### Crystals of four elements: calculated band gap and mean nearest-neighbour distance

Below we give the band gap and mean nearest-neighbour distance for 12 crystals of four elements, as calculated with r2SCAN+D3(BJ) in VASP. We obtain the mean atomic mass from the chemical formula, not from the calculations.

| crystal | structure | band gap (eV) | mean atomic mass (u) | mean nearest-neighbour distance (Å) |
|---|---|---|---|---|
| ScAl2B3N6 | P-6m2 | 0.0 | 17.9 | 1.71 |
| BiSbS2I2 | Pmn2_1 | 1.9 | 108.1 | 2.75 |
| ScSbTeSe2 | R3m | 0.9 | 90.5 | 2.80 |
| CsAg2PS4 | I-42m | 1.6 | 63.5 | 2.35 |
| CdSnTeSe | P-6m2 | 0.0 | 109.4 | 2.77 |
| W2Mo2Te5S3 | Pm | 0.8 | 107.8 | 2.53 |
| Pt2SnSe3S3 | P3m1 | 0.7 | 93.6 | 2.51 |
| InBPN | R3m | 0.3 | 42.7 | 1.81 |
| Ca3Cu2Cl2O4 | I4/mmm | 0.0 | 34.7 | 2.23 |
| NaTi2HO5 | Cm | 0.6 | 22.2 | 1.71 |
| LaAl2BiO6 | P4_2/mcm | 3.4 | 49.8 | 2.01 |
| Zr2TiVS8 | P-3m1 | 0.0 | 44.8 | 2.48 |

A larger mean nearest-neighbour distance mostly goes with a higher mean atomic mass in this set. ScSbTeSe2 and BiSbS2I2 illustrate a departure: the mean nearest-neighbour distance is 2.80 Å for ScSbTeSe2 and 2.75 Å for BiSbS2I2, but the mean atomic mass of ScSbTeSe2 (90.5 u) is lower than that of BiSbS2I2 (108.1 u). With almost equal mean nearest-neighbour distance, 2.51 Å for Pt2SnSe3S3 and 2.48 Å for Zr2TiVS8, the two crystals still differ clearly in mean atomic mass: 93.6 u against 44.8 u.